Here we compare 12 crystals of two elements in terms of their elastic constant C44 and longitudinal speed of sound. The values were computed with PET-OMat-S, using UPET.

```
crystal    structure  C44 (GPa)  longitudinal speed of sound (km/s)
Fe2N3          P-3m1       90.3                                8.18
MgO         wurtzite       57.9                                7.94
ZrO2        fluorite       62.1                                7.84
WMo        CsCl type      122.9                                5.57
AlPd       CsCl type       78.3                                5.33
Nb3Sb          Pm-3n       47.0                                5.03
MnCo6          P-3m1       88.6                                4.99
Hf3P4          I-43d       58.2                                4.84
Cu5W          P6_322       29.0                                4.54
TaNb3          Fm-3m        3.2                                4.23
ThOs2    cubic Laves       29.9                                3.61
Au7W           Fm-3m       21.1                                3.09
```

On the whole, the elastic constant C44 is higher in crystals whose longitudinal speed of sound is higher, although not in every case. Compare MgO with MnCo6. Although MgO has the higher longitudinal speed of sound (7.94 km/s versus 4.99 km/s), its elastic constant C44 of 57.9 GPa is lower than that of MnCo6, which is 88.6 GPa.